# Results for sheets that contain bromine: electron affinity, minimum direct gap and ionisation energy

The following table summarises the electron affinity, minimum direct gap and ionisation energy obtained so far for 7 sheets that contain bromine. Every value comes from a calculation with PBE0@PBE, run in GPAW. The structures used here were relaxed beforehand with PBE+D3(BJ).

```
crystal             form  electron affinity (eV)  minimum direct gap (eV)  ionisation energy (eV)
LiBiBr2Cl2      3 layers                     3.5                     4.47                   7.729
BiSbBr6         2 layers                     3.7                     3.92                   7.602
AgSbBr4         3 layers                     4.1                     3.40                   7.450
GaSBr       single layer                     4.3                     3.13                   7.322
Mg2SnBr6    single layer                     2.8                     4.76                   7.188
AuBr            3 layers                     3.0                     3.23                   6.215
Sn2BrN          2 layers                     4.5                     1.50                   5.817
```

The largest minimum direct gap in the table belongs to Mg2SnBr6 (4.76 eV), and the smallest to Sn2BrN (1.50 eV). There is a general tendency for the minimum direct gap to be smaller where the electron affinity is larger, even if not every crystal follows it. Against this trend, BiSbBr6 combines a larger electron affinity than AuBr (3.7 eV versus 3.0 eV) with a minimum direct gap that is larger (3.92 eV versus 3.23 eV).